This section reports the shear modulus, bulk modulus and elastic constant C44 of 8 crystals of space group I-4m2. The values were calculated with MACE 0.3.16, using MACE-MPA-0.

```
crystal      shear modulus (GPa)  bulk modulus (GPa)  C44 (GPa)
Hf4CN                      90.70               170.3         94
Si5GeC4                    87.18               170.3         88
Ti3NiPt2Ge3                53.58               151.0         68
TaAl2Ni                    48.90               156.0         56
SiGe                       45.38                79.2         58
Si9C                       44.87                88.4         67
Fe2CoNi                    40.63               169.5        112
Al4GaSb2As3                29.12                65.0         42
```

The bulk moduli roughly follow the elastic constants C44, with the higher bulk moduli found mostly among the crystals of higher elastic constant C44. A counterexample is Si9C, whose elastic constant C44 (67 GPa) is higher than that of TaAl2Ni (56 GPa) but whose bulk modulus (88.4 GPa) is lower than the value for TaAl2Ni (156.0 GPa). For the subset of 3 crystals that contain nickel, the average bulk modulus amounts to 158.8 GPa, whereas the other crystals average 114.6 GPa.